# Point defects in crystals that contain tellurium compared by maximum shift of a host atom and maximum gap near the Fermi level

The table covers 14 point defects in crystals that contain tellurium. For each one it lists the maximum shift of a host atom and maximum gap near the Fermi level, as calculated in GPAW 26.7.0 with PBE+D3(BJ).

| crystal | crystal structure | defect | max. shift of a host atom (Å) | max. gap near the Fermi level (eV) |
|---|---|---|---|---|
| GaIn3TeSe3 | P3m1 | Se vacancy (site 3 of 3), cell of 31 atoms | 0.30 | 0.27 |
| W4Te3S5 | Pm | S-on-W antisite (site 2 of 4), cell of 24 atoms | 0.10 | 0.21 |
| Ga4Te2SeS | P3m1 | S-on-Te antisite (site 2 of 2), cell of 32 atoms | 0.09 | 0.45 |
| Mo2TeSe3 | P3m1 | Li interstitial, cell of 25 atoms | 0.10 | 0.37 |
| W2TeS3 | P3m1 | Cu interstitial, cell of 25 atoms | 0.29 | 0.24 |
| Ga2TeSe | P3m1 | Se-on-Te antisite (site 1 of 2), cell of 32 atoms | 0.06 | 0.32 |
| Bi3Te2Se | P3m1 | Bi vacancy (site 4 of 6), cell of 35 atoms | 0.22 | 0.29 |
| Ga2In2TeSe3 | P3m1 | Te vacancy, cell of 31 atoms | 0.37 | 0.38 |
| Ga4TeSeS2 | P3m1 | Te-on-S antisite (site 1 of 2), cell of 32 atoms | 0.11 | 0.54 |
| Al2TeSe | R3m | Al interstitial, cell of 29 atoms | 0.33 | 0.90 |
| Ga6TeSe5 | Cm | Se-on-Ga antisite (site 6 of 6), cell of 36 atoms | 0.48 | 0.55 |
| WMoTeSe3 | P3m1 | Mo-on-W antisite (next to 6 Se), cell of 36 atoms | 0.01 | 0.63 |
| Ga2TeS | P-6m2 | Ga interstitial, +1.5% biaxial strain in the (0001) plane, cell of 33 atoms | 0.24 | 0.26 |
| Ga4TeSe2S | P3m1 | Te-on-Se antisite (site 1 of 2), cell of 32 atoms | 0.06 | 0.46 |

If you look for a link between maximum shift of a host atom and maximum gap near the Fermi level in these data, you will not find a clear one. Of all the crystals listed, the Se-on-Ga antisite in Ga6TeSe5 has the largest maximum shift of a host atom (0.48 Å) and the Mo-on-W antisite in WMoTeSe3 the smallest (0.01 Å).